## Bulk modulus and longitudinal speed of sound across a set of crystals that contain tin

For this report, 13 crystals that contain tin were studied. Their bulk modulus and longitudinal speed of sound, as calculated with PBE in VASP, are shown in the table.

<table>
<tr><th>crystal</th><th>bulk modulus (GPa)</th><th>longitudinal speed of sound (km/s)</th></tr>
<tr><td>Sr2TiSnO6 (P4/mmm)</td><td>155.00</td><td>7.1</td></tr>
<tr><td>Si7Sn (P-43m)</td><td>78.62</td><td>7.1</td></tr>
<tr><td>SrCaSn2O6 (Fm-3m)</td><td>144.68</td><td>6.8</td></tr>
<tr><td>TiSnO3 (Imma)</td><td>153.59</td><td>6.6</td></tr>
<tr><td>WSnO4 (P4/mmm)</td><td>217.19</td><td>6.2</td></tr>
<tr><td>CaCdSn2O6 (R3)</td><td>123.06</td><td>5.7</td></tr>
<tr><td>ZnCdSn2O6 (Cm)</td><td>100.31</td><td>5.2</td></tr>
<tr><td>ZrSnTe (P4/nmm)</td><td>83.15</td><td>4.5</td></tr>
<tr><td>WSn2 (P6_222)</td><td>130.38</td><td>4.3</td></tr>
<tr><td>SnPbSe2 (R-3m)</td><td>47.00</td><td>3.5</td></tr>
<tr><td>NbGe2Sn (P-4m2)</td><td>55.11</td><td>3.4</td></tr>
<tr><td>SnPb4Se5 (I4/mmm)</td><td>47.58</td><td>3.3</td></tr>
<tr><td>ZnPtSn2 (P-3m1)</td><td>71.87</td><td>3.2</td></tr>
</table>

There is a general tendency for the bulk modulus and the longitudinal speed of sound to rise together, so a higher bulk modulus usually comes with a higher longitudinal speed of sound. WSn2 departs from this tendency: its bulk modulus is higher than that of Si7Sn (130.38 GPa against 78.62 GPa), yet its longitudinal speed of sound is lower (4.3 km/s against 7.1 km/s). Likewise, ZnPtSn2 does not follow the pattern when it is compared with SnPbSe2. With 71.87 GPa for ZnPtSn2 and 47.00 GPa for SnPbSe2, ZnPtSn2 has the higher bulk modulus, but its longitudinal speed of sound is lower (3.2 km/s against 3.5 km/s).